**Tabulated distance to the site's neighbours, maximum gap near the Fermi level and change in volume per atom for point defects in crystals that contain mercury**

Collected below are the distance to the site's neighbours, maximum gap near the Fermi level and change in volume per atom of 10 point defects in crystals that contain mercury, obtained from r2SCAN calculations carried out with VASP 6.6.1.

\begin{tabular}{lrrrrr}
\hline
crystal & crystal structure & defect & mean distance to neighbours (Å) & max. gap near the Fermi level (eV) & change in volume (\%) \\
\hline
Cd3HgS4 & P-43m & Cu-doped, cell of 32 atoms & 2.3049 & 0.8 & -2.4 \\
Zn2Cd3HgS6 & Cm & Mg-doped, cell of 36 atoms & 2.4322 & 1.5 & -0.7 \\
AgHgAsS3 & Cc & 25\% Li & 2.5102 & 1.5 & -3.0 \\
GaCuHg2S4 & I-4 & 25\% Ag & 2.5246 & 0.5 & -1.6 \\
Hg3S2Cl2 & I2\_13 & Se-doped, cell of 28 atoms & 2.5347 & 2.4 & 0.6 \\
Cd2HgTe3 & Pm & Zn-doped, cell of 24 atoms & 2.6875 & 0.5 & -1.7 \\
HgCdTe2 & P-4m2 & Li-doped, cell of 32 atoms & 2.7309 & 0.5 & -1.3 \\
CdHgTeS & Pmm2 & Sb-doped, cell of 32 atoms & 2.8230 & 0.6 & 0.8 \\
MgHg3Te4 & I-42m & Cd-doped, cell of 32 atoms & 2.8398 & 0.4 & -0.1 \\
Zn5HgSe6 & Pm & 16.7\% Cl & 2.8648 & 0.4 & 7.8 \\
\hline
\end{tabular}

Where the distance to the site's neighbours is larger, the change in volume per atom is usually larger too. Counter to this trend, the distance to the site's neighbours of Zn-doped Cd2HgTe3 (2.6875 Å) is larger than that of Mg-doped Zn2Cd3HgS6 (2.4322 Å), and yet the change in volume per atom of Zn-doped Cd2HgTe3 (−1.7 %) is smaller than that of Mg-doped Zn2Cd3HgS6 (−0.7 %). The largest change in volume per atom in the table, 7.8 %, belongs to Zn5HgSe6 with 16.7% Cl, whereas AgHgAsS3 with 25% Li has the smallest, −3.0 %.